Mean nearest-neighbour distance, surface energy, ionisation energy and band gap in a set of films with (001) faces

Listed here are 11 films with (001) faces together with their mean nearest-neighbour distance, surface energy, ionisation energy and band gap, each value having been calculated at the r2SCAN level in VASP.

```
crystal       crystal structure    film  mean nearest-neighbour distance (Å)  surface energy (J/m²)  ionisation energy (eV)  band gap (eV)
CsClO4(001)               F-43m   8.1 Å                               1.7528                    0.1                     7.5            6.4
InCl(001)                  Cmcm   6.7 Å                               2.7787                    0.2                     5.4            2.3
AlAs(001)                  Pa-3   7.0 Å                               2.4149                    0.4                     5.9            2.0
GaAs(001)                  Pa-3  10.6 Å                               2.3987                    0.5                     5.0            0.9
CdO(001)              rock salt  11.8 Å                               2.3578                    0.8                     5.0            0.2
MgO(001)              rock salt  12.6 Å                               2.0917                    1.1                     5.5            4.3
TaFeO4(001)              P2_1/c   7.6 Å                               1.9176                    1.4                     6.2            0.7
Al4GeO8(001)               C2/m  15.1 Å                               1.7830                    1.7                     6.9            2.8
Ta2O5(001)                 C2/c  13.4 Å                               1.8783                    1.8                     8.7            3.2
HfO2(001)                rutile   8.0 Å                               1.9894                    2.3                     5.4            3.8
GeO2(001)                rutile   4.3 Å                               1.7776                    2.6                     7.2            1.2
```

Those 8 crystals in the table that contain oxygen average 6.5 eV in ionisation energy, while the others average 5.4 eV. As a rule, those crystals whose mean nearest-neighbour distance is larger have an ionisation energy that is lower. Not every crystal fits. AlAs(001) has a larger mean nearest-neighbour distance than HfO2(001) (2.4149 Å against 1.9894 Å), but a higher ionisation energy (5.9 eV against 5.4 eV).